# Table of substitution energy, change in volume per atom and distance to the site's neighbours for point defects in crystals that contain yttrium

For 7 point defects in crystals that contain yttrium I ran r2SCAN+SOC calculations in the unnamed code. The table shows the resulting substitution energy, change in volume per atom and distance to the site's neighbours.

```json
[
  {"crystal": "YB4", "crystal structure": "P4/mbm", "defect": "P-doped, cell of 40 atoms", "substitution energy (eV)": 3.6, "change in volume (%)": 2.48, "mean distance to neighbours (Å)": 1.8932},
  {"crystal": "YP5", "crystal structure": "P2_1/m", "defect": "Sr-doped, cell of 36 atoms", "substitution energy (eV)": 1.3, "change in volume (%)": 1.41, "mean distance to neighbours (Å)": 3.1311},
  {"crystal": "YC2", "crystal structure": "I4/mmm", "defect": "P-doped, cell of 24 atoms", "substitution energy (eV)": 0.7, "change in volume (%)": 3.09, "mean distance to neighbours (Å)": 1.6988},
  {"crystal": "YAl2", "crystal structure": "cubic Laves", "defect": "Lu-doped, cell of 24 atoms", "substitution energy (eV)": 0.2, "change in volume (%)": -0.72, "mean distance to neighbours (Å)": 3.2732},
  {"crystal": "Y5Si3", "crystal structure": "P6_3/mcm", "defect": "La-doped, cell of 32 atoms", "substitution energy (eV)": 0.5, "change in volume (%)": 1.18, "mean distance to neighbours (Å)": 3.1659},
  {"crystal": "YSi2", "crystal structure": "I4_1/amd", "defect": "Ga-doped, cell of 54 atoms", "substitution energy (eV)": -0.4, "change in volume (%)": 0.20, "mean distance to neighbours (Å)": 2.3885},
  {"crystal": "BaY2O4", "crystal structure": "spinel", "defect": "Rb-doped, cell of 56 atoms", "substitution energy (eV)": 4.9, "change in volume (%)": 0.33, "mean distance to neighbours (Å)": 2.6072}
]
```

The change in volume per atom and the distance to the site's neighbours run against each other fairly well: a larger change in volume per atom mostly means a smaller distance to the site's neighbours, with some exceptions. One case that doesn't fit is Sr-doped YP5 compared with Ga-doped YSi2. The change in volume per atom of Sr-doped YP5 is 1.41 % and that of Ga-doped YSi2 is 0.20 %, but the distance to the site's neighbours of Sr-doped YP5 (3.1311 Å) is larger than the 2.3885 Å of Ga-doped YSi2.

The defects are neutral, and their energies refer to atoms exchanged with the pure elements.